### Table of crystals that contain cobalt with Young's modulus and Debye temperature

We calculate Young's modulus and Debye temperature for 21 crystals that contain cobalt with MACE-MPA-0, running MACE, and list the results below.

\begin{tabular}{lrr}
\hline
crystal & Young's modulus (GPa) & elastic Debye temperature (K) \\
\hline
Co3Bi2P2 (C2/m) & 76 & 230.8 \\
TaCoRe (P3m1) & 162 & 262.6 \\
CdCoNiGe (P4mm) & 131 & 323.0 \\
Co5Si3Ge2 (P2/m) & 117 & 348.9 \\
Fe2Co2Pd (R3m) & 154 & 364.5 \\
CoNi3Pd2 (C2) & 176 & 371.1 \\
FeCoPd (P-3m1) & 173 & 374.3 \\
Co3RuSi8 (C2/m) & 103 & 377.4 \\
FeCoPdPt (Pmmm) & 241 & 377.6 \\
TaAlCoCu (P4mm) & 208 & 390.3 \\
TiCo4W (F-43m) & 215 & 400.4 \\
TaCoRu2 (P4/mmm) & 299 & 406.8 \\
Co2NiCu (Imm2) & 204 & 439.8 \\
FeCo2Ni4Pt (P-4m2) & 265 & 453.5 \\
CoNiRu (C2/m) & 275 & 471.1 \\
Mn2CoNi2 (I4mm) & 225 & 472.8 \\
Nb3Co3Si2Ge (P-6) & 245 & 480.6 \\
Lu2Co5RuB4 (Cmmm) & 267 & 485.7 \\
Y2Fe3CoB4 (C222) & 222 & 550.5 \\
Al6Co2RhRu3 (P2/m) & 295 & 566.9 \\
Nb2CoSi2 (Immm) & 323 & 586.1 \\
\hline
\end{tabular}

The Young's modulus is highest for Nb2CoSi2 (323 GPa) and lowest for Co3Bi2P2 (76 GPa). The table shows the Debye temperature mostly following the Young's modulus: higher Young's modulus, higher Debye temperature.

Compare TaCoRu2 with Y2Fe3CoB4: the Young's modulus of TaCoRu2 is higher (299 GPa against 222 GPa), and still its Debye temperature is lower, at 406.8 K against 550.5 K. The comparison of TaCoRe with Co3RuSi8 yields a further exception. Here TaCoRe shows the higher Young's modulus, 162 GPa against 103 GPa for Co3RuSi8, and still its Debye temperature is lower, namely 262.6 K rather than 377.4 K.